# Minimum direct gap and surface energy of films with (11-20) faces

The table below lists the minimum direct gap and surface energy of 14 films with (11-20) faces, calculated with r2SCAN+rVV10 in the unnamed plane-wave code.

| crystal | crystal structure | film | minimum direct gap (eV) | surface energy (J/m²) |
|---|---|---|---|---|
| CaClF(11-20) | P6_3/mmc | 7.9 Å | 6.1 | 0.7 |
| MgCN2(11-20) | P6_3/mmc | 4.9 Å | 3.3 | 1.0 |
| CaSnO3(11-20) | R-3 | 5.5 Å | 2.9 | 1.4 |
| MgCdS2(11-20) | P3m1 | 10.2 Å | 2.8 | 0.6 |
| ZrZnN2(11-20) | P3m1 | 8.2 Å | 2.5 | 1.9 |
| MgZnO2(11-20) | R3m | 6.5 Å | 2.3 | 1.5 |
| RbPb2AsBr2(11-20) | P-6m2 | 4.3 Å | 1.7 | 0.3 |
| SnPbSeS(11-20) | R3m | 8.5 Å | 1.3 | 0.3 |
| In2O3(11-20) | R-3c | 5.5 Å | 1.3 | 1.7 |
| Y2ZnNiO6(11-20) | R-3 | 5.4 Å | 0.7 | 1.5 |
| Y2ScGaN4(11-20) | R3m | 4.9 Å | 0.6 | 2.6 |
| Si3PbC4(11-20) | P3m1 | 6.5 Å | 0.6 | 1.4 |
| CdPbTe2(11-20) | R-3m | 6.7 Å | 0.5 | 0.5 |
| InCuO2(11-20) | P6_3/mmc | 8.4 Å | 0.5 | 1.2 |

The mean surface energy was 1.8 J/m² among the 3 crystals that contain nitrogen and 1.0 J/m² among the rest. Sorting the crystals by surface energy did not bring the minimum direct gap into any clear order.